## Calculated band gaps for crystals of space group I-4m2

This file covers 8 crystals of space group I-4m2. Their band gaps are results of calculations with HSE06 in VASP, not measured values. Structural relaxation was carried out separately, with r2SCAN, before the properties were computed. Mean atomic masses are included for reference. They follow from the formula of each crystal.

```
crystal    band gap (eV)  mean atomic mass (u)
GaIn2Bi2P            0.0                   125
GaIn2Sb2P            0.4                    96
GaIn2As2P            0.9                    80
AlGa4Sb5             0.9                    91
Si5Ge                1.1                    36
Al3As2P              2.1                    44
NbInO4               3.3                    45
TiGeO4               4.0                    31
```

A higher mean atomic mass goes, for most of the crystals, with a smaller band gap. NbInO4 and Si5Ge run against the tendency: with a mean atomic mass of 45 u against 36 u, NbInO4 has the higher mean atomic mass, whereas its band gap, 3.3 eV against 1.1 eV, is larger.